### Comparing crystals that contain oxygen by maximum atomic spin moment, volume per atom and formation energy

Below you will find 12 crystals that contain oxygen. Their maximum atomic spin moment, volume per atom and formation energy were calculated with PBE+U, and VASP was the program used. Keep in mind that the mean atomic mass needs no calculation of this kind, since the formula already fixes it.

| crystal | structure | max. spin moment of an atom (μB) | volume per atom (Å³) | formation energy (eV/atom) | mean atomic mass (u) |
|---|---|---|---|---|---|
| Li5NiOF5 | P4/mmm | 1.76 | 8.62 | -2.84 | 17.03 |
| Li6Cr2O7 | P2_1/c | 2.08 | 8.89 | -2.20 | 17.18 |
| MgScV3O8 | Cc | 1.84 | 11.46 | -2.89 | 26.93 |
| CaZrV2O8 | I-4m2 | 0.00 | 13.06 | -3.00 | 30.10 |
| NaNbCrO5 | C2/c | 1.95 | 13.78 | -2.46 | 30.99 |
| Ca6Cr3RhO12 | R-3 | 2.93 | 12.08 | -2.73 | 31.43 |
| YMn3AgO8 | P3m1 | 3.18 | 12.07 | -1.96 | 37.66 |
| CoCu6O4 | P4_2/nmc | 2.65 | 12.10 | -0.60 | 45.84 |
| Ba6TiV5O18 | P1 | 1.81 | 13.42 | -3.00 | 47.15 |
| Cs2Fe2Sb2O7 | P-3m1 | 4.17 | 22.09 | -1.84 | 56.39 |
| Ba3LaFeO6 | R-3c | 4.22 | 17.25 | -2.90 | 63.89 |
| MnAu2SiO4 | Pc | 4.61 | 15.65 | -1.68 | 67.62 |

As a general pattern, the maximum atomic spin moment tends to be larger where the mean atomic mass is higher. Some crystals may not follow it. Exceptions do occur, such as Ba6TiV5O18 compared with Li6Cr2O7. With 47.15 u against 17.18 u, Ba6TiV5O18 has the higher mean atomic mass, but its maximum atomic spin moment (1.81 μB) is smaller than that of Li6Cr2O7 (2.08 μB). The largest maximum atomic spin moment belongs to MnAu2SiO4, at 4.61 μB. At the other end sits CaZrV2O8, whose maximum atomic spin moment of 0.00 μB is the smallest in the table. Here is another way to group the data. Taking only the 3 crystals that contain vanadium, the mean maximum atomic spin moment is 1.22 μB. All the others give 3.06 μB.